Crystals that contain oxygen: effective electron mass and elastic constant C11

We have now calculated the effective electron mass and elastic constant C11 for 8 crystals that contain oxygen, using PBEsol in VASP, and the results are collected in the table. The mean atomic mass in the table follows from the formula alone, so no calculation was needed for it.

\begin{tabular}{lrrrr}
\hline
crystal & structure & electron mass (mₑ) & mean atomic mass (u) & C11 (GPa) \\
\hline
Ga2O3 & R-3c & 0.225 & 37.5 & 383 \\
Al3InO6 & R-3 & 0.373 & 29.2 & 372 \\
K2TaBiO6 & Fm-3m & 0.260 & 56.4 & 348 \\
RbHf2InO6 & P4/mmm & 0.435 & 65.3 & 276 \\
Zn4Ga2O7 & P6\_3/mmc & 0.173 & 39.5 & 231 \\
ScInBi2O6 & R-3 & 0.544 & 67.4 & 216 \\
Sc2BiBrO4 & P4/mmm & 0.844 & 55.3 & 163 \\
LiNO3 & R-3c & 3.693 & 13.8 & 104 \\
\hline
\end{tabular}

On the whole, the effective electron mass goes down as the elastic constant C11 goes up, although some crystals may not fit the trend. Compare Al3InO6 with Zn4Ga2O7. The elastic constant C11 is higher for Al3InO6 (372 GPa against 231 GPa), but the effective electron mass of Al3InO6 is larger (0.373 mₑ against 0.173 mₑ). At the top end of the elastic constant C11 column is Ga2O3 (383 GPa), and at the bottom end is LiNO3 (104 GPa). Keep in mind that these results say nothing about whether every crystal here can actually be made. Some exist only on paper.